# A comparison of crystals that contain indium by volume per atom and effective hole mass

I used VASP 6.6.1 with HSE06 to calculate the volume per atom and effective hole mass for 10 crystals that contain indium. The table gives the values I obtained. The column with the mean atomic mass only depends on the formula, so it is not a calculated result.

| crystal | mean atomic mass (u) | volume per atom (Å³) | hole mass (mₑ) |
|---|---|---|---|
| In2Ge2O7 (C2/m) | 44 | 13.0 | 1.404 |
| InSiCN (P3m1) | 42 | 12.5 | 0.558 |
| ZnIn2S4 (P-42m) | 60 | 24.3 | 0.524 |
| ZnIn2Se2S2 (Cmm2) | 74 | 25.9 | 0.411 |
| ZnIn2Se3S (Cm) | 81 | 26.8 | 0.388 |
| Al3Ga2InP6 (P3m1) | 43 | 21.2 | 0.387 |
| LiInCd2Se4 (I-42m) | 83 | 27.7 | 0.384 |
| AlInP2 (P3m1) | 51 | 22.9 | 0.327 |
| In2TeSe (Fmmm) | 109 | 31.1 | 0.315 |
| ScInS2 (R-3m) | 56 | 22.8 | 0.287 |

Crystals with a larger volume per atom mostly have a higher mean atomic mass as well, though this is a tendency and not a strict rule. An example that breaks the pattern is Al3Ga2InP6 compared with In2Ge2O7. Its volume per atom (21.2 Å³) is larger than that of In2Ge2O7 (13.0 Å³), and still its mean atomic mass (43 u) is lower than the 44 u of In2Ge2O7.